## Calculated values of maximum atomic spin moment and band gap for crystals of four elements

Calculations with HISS in the unnamed code were made for 6 crystals of four elements, and the maximum atomic spin moment and band gap obtained from them are listed below. The calculations started from structures that had already been relaxed with PBEsol.

\begin{tabular}{lrrr}
\hline
crystal & structure & max. spin moment of an atom (μB) & band gap (eV) \\
\hline
GdYCuO4 & Cmcm & 6.92 & 0.00 \\
ZnFe2Co4Si & P4/mmm & 3.23 & 0.00 \\
GdY3Ga4O12 & Pm & 6.92 & 6.84 \\
GdLu4Y3O12 & Pm & 6.92 & 7.04 \\
GdY3Sc4O12 & Pm & 6.92 & 7.26 \\
GdY3Al4O12 & Pm & 6.93 & 8.24 \\
\hline
\end{tabular}

As a tendency, the maximum atomic spin moment increased along with the band gap across the table.